**Crystals that contain germanium and their elastic constant C44, shear modulus and formation energy**

We have now calculated the elastic constant C44, shear modulus and formation energy for 9 crystals that contain germanium, using PET-OMAD-S in UPET 0.3.1, and the results are collected in the table.

| crystal | C44 (GPa) | shear modulus (GPa) | formation energy (eV/atom) |
|---|---|---|---|
| HfTi3Ge2 (I4mm) | 72.30 | 56.7 | -0.699 |
| ScCdGe (P6_3mc) | 47.62 | 22.5 | -0.383 |
| Li2AgGe (F-43m) | 57.56 | 28.5 | -0.343 |
| LiGaGe (half-Heusler) | 40.99 | 36.5 | -0.292 |
| Ge4Te3Se (R3m) | 40.14 | 25.3 | -0.127 |
| Si5Ge6Sn (P-4m2) | 45.87 | 38.4 | 0.035 |
| NbGaGeC (R3m) | 6.20 | 16.2 | 0.285 |
| TaGaGeC (R3m) | 10.36 | 20.4 | 0.285 |
| MoGeC2 (P3m1) | 16.07 | 43.2 | 0.531 |

Where the formation energy is higher, the elastic constant C44 is usually lower. A case that breaks the pattern is MoGeC2 next to NbGaGeC. Its formation energy is higher, 0.531 eV/atom compared with 0.285 eV/atom, and still its elastic constant C44 is higher, 16.07 GPa compared with 6.20 GPa.